# Band gaps of crystals of three elements

Below you find the band gaps of 10 crystals of three elements. None of these values were measured. They were calculated with PBE+D3 in Quantum ESPRESSO. All structures had been relaxed in advance. That relaxation used PBEsol, a different method. The column with the mean atomic mass needs no calculation. You can get it from the formula alone.

\begin{tabular}{lrrr}
\hline
crystal & structure & band gap (eV) & mean atomic mass (u) \\
\hline
LaGaO3 & R-3c & 3.77 & 51.33 \\
ZnCuAs & half-Heusler & 0.00 & 67.95 \\
InAlSb2 & P3m1 & 0.43 & 96.33 \\
MgHg2Te3 & P3m1 & 0.00 & 134.71 \\
Cd6Te5Se & Cm & 0.62 & 115.95 \\
ZnCd5S6 & P3m1 & 1.25 & 68.32 \\
Zn6Te5Se & Cm & 1.15 & 92.44 \\
LiBO2 & P2\_1/c & 5.71 & 12.44 \\
BiAsO4 & I-4 & 3.39 & 57.98 \\
Ga2BiAs & P-4m2 & 0.00 & 105.84 \\
\hline
\end{tabular}

There is a tendency in the table. Crystals with a larger band gap generally show a lower mean atomic mass. It holds for most crystals, but not necessarily for all. Be careful with this trend. For Cd6Te5Se, the band gap is 0.62 eV and the mean atomic mass is 115.95 u. For ZnCuAs, the band gap is 0.00 eV and the mean atomic mass is 67.95 u. Here the larger band gap comes with a mean atomic mass that is higher. Take the 3 crystals that contain oxygen. Their band gap averages 4.29 eV. The other crystals average 0.49 eV.

The method PBE+D3 usually underestimates band gaps. That is, its band gaps are usually smaller than measured ones.